Consider the 10 crystals of space group P2_13 in the table below, whose lattice parameter a and band gap on the k-point mesh have been obtained from PBE+U calculations run in VASP. Gaps under 0.1 eV are given as zero.

```
crystal,a (Å),gap on the k-point mesh (eV)
NaFeGeO4,7.790,3.4
RbK2GdS3,9.450,2.7
RbK2VO3,8.770,1.7
CsRb2CrO3,8.941,1.3
Cs3CrO3,9.339,1.1
Rb3CrO3,8.900,1.1
EuPdSi,6.513,0.0
EuRhGe,6.592,0.0
EuRhP,6.320,0.0
EuZnAs,6.756,0.0
```

A similar lattice parameter a does not guarantee a similar band gap on the k-point mesh. For RbK2GdS3 and Cs3CrO3 the lattice parameter a is 9.450 Å and 9.339 Å, but the band gap on the k-point mesh is 2.7 eV and 1.1 eV. There is a general tendency for the band gap on the k-point mesh to be larger in crystals whose lattice parameter a is larger, even if not every pair follows it. A case that runs against it is Cs3CrO3, whose lattice parameter a of 9.339 Å exceeds the 7.790 Å of NaFeGeO4, while its band gap on the k-point mesh of 1.1 eV is smaller than the value for NaFeGeO4, 3.4 eV. The 4 crystals that contain europium have a mean band gap on the k-point mesh of 0.0 eV, while the others average 1.9 eV.

Whether every crystal in the list can be made is not something these calculations reveal, and some of them exist only on paper.